# Effective hole mass and maximum zone-centre phonon frequency without LO shift calculated for crystals that contain yttrium

For 7 crystals that contain yttrium, the effective hole mass and maximum zone-centre phonon frequency without LO shift were calculated with LDA using the unnamed code, and the results are collected in the table. Unlike the other columns, the mean atomic mass did not come from the calculations. It followed directly from the formula.

\begin{tabular}{lrrrr}
\hline
crystal & structure & hole mass (mₑ) & mean atomic mass (u) & max. phonon at Γ, no LO shift (cm⁻¹) \\
\hline
YSc2Al2N5 & Imm2 & 0.40 & 30 & 739.13 \\
YAl2N3 & P-3m1 & 0.44 & 31 & 727.03 \\
YSc2Ga2N5 & Imm2 & 0.51 & 39 & 682.99 \\
Y2ScGaN4 & R-3m & 0.57 & 44 & 615.67 \\
Y2ScInN4 & R-3m & 0.55 & 49 & 593.69 \\
Y3GaInN5 & R3m & 0.66 & 52 & 593.05 \\
LaYO3 & P-3m1 & 7.56 & 55 & 552.42 \\
\hline
\end{tabular}

- The effective hole mass ranged from 0.40 mₑ for YSc2Al2N5 to 7.56 mₑ for LaYO3, so these two crystals had the smallest and the largest effective hole mass in the set.
- Across the table, the maximum zone-centre phonon frequency without LO shift was generally lower for crystals whose effective hole mass was larger.
- The tendency did not hold for Y2ScGaN4 and Y2ScInN4. Although the effective hole mass of Y2ScGaN4 was larger (0.57 mₑ, compared with 0.55 mₑ), its maximum zone-centre phonon frequency without LO shift came out higher (615.67 cm⁻¹, compared with 593.69 cm⁻¹).
- Averaged over the 4 crystals that contain scandium, the effective hole mass was 0.51 mₑ. For the other crystals, the mean was 2.89 mₑ.